Crystals of space group P4/mmm that contain selenium, elastic constant C44, formation energy, elastic constant C33 and elastic constant C13

For 9 crystals of space group P4/mmm that contain selenium, the table gives the elastic constant C44, formation energy, elastic constant C33 and elastic constant C13 as calculated with PBEsol in SIESTA.

```json
[
  {"crystal": "CaCuSe2", "C44 (GPa)": 9.6, "formation energy (eV/atom)": -0.8993, "C33 (GPa)": 57.9, "C13 (GPa)": 24},
  {"crystal": "MgSnSe2", "C44 (GPa)": 22.4, "formation energy (eV/atom)": -0.8230, "C33 (GPa)": 138.9, "C13 (GPa)": 18},
  {"crystal": "GaInSe2", "C44 (GPa)": 17.4, "formation energy (eV/atom)": -0.4421, "C33 (GPa)": 108.8, "C13 (GPa)": 39},
  {"crystal": "Ge2SeS", "C44 (GPa)": 26.5, "formation energy (eV/atom)": -0.3012, "C33 (GPa)": 185.9, "C13 (GPa)": 2},
  {"crystal": "Ge2TeSe", "C44 (GPa)": 20.8, "formation energy (eV/atom)": -0.1585, "C33 (GPa)": 157.7, "C13 (GPa)": -1},
  {"crystal": "Pb2SeS", "C44 (GPa)": 17.2, "formation energy (eV/atom)": -0.6077, "C33 (GPa)": 140.4, "C13 (GPa)": 12},
  {"crystal": "Sn2SeS", "C44 (GPa)": 18.6, "formation energy (eV/atom)": -0.5065, "C33 (GPa)": 150.7, "C13 (GPa)": 14},
  {"crystal": "Cd2SeS", "C44 (GPa)": 28.4, "formation energy (eV/atom)": -0.5443, "C33 (GPa)": 147.9, "C13 (GPa)": 44},
  {"crystal": "MgZnSe2", "C44 (GPa)": 39.1, "formation energy (eV/atom)": -0.8567, "C33 (GPa)": 135.5, "C13 (GPa)": 37}
]
```

Crystals with a higher elastic constant C33 mostly have a higher formation energy as well. Pb2SeS and GaInSe2 run against this tendency. Pb2SeS has the higher elastic constant C33, 140.4 GPa against 108.8 GPa, but its formation energy, −0.6077 eV/atom, is lower than the −0.4421 eV/atom of GaInSe2. Series with one element going down a group: Ge2SeS −0.3012 eV/atom, Sn2SeS −0.5065 eV/atom, Pb2SeS −0.6077 eV/atom. The formation energy falls throughout.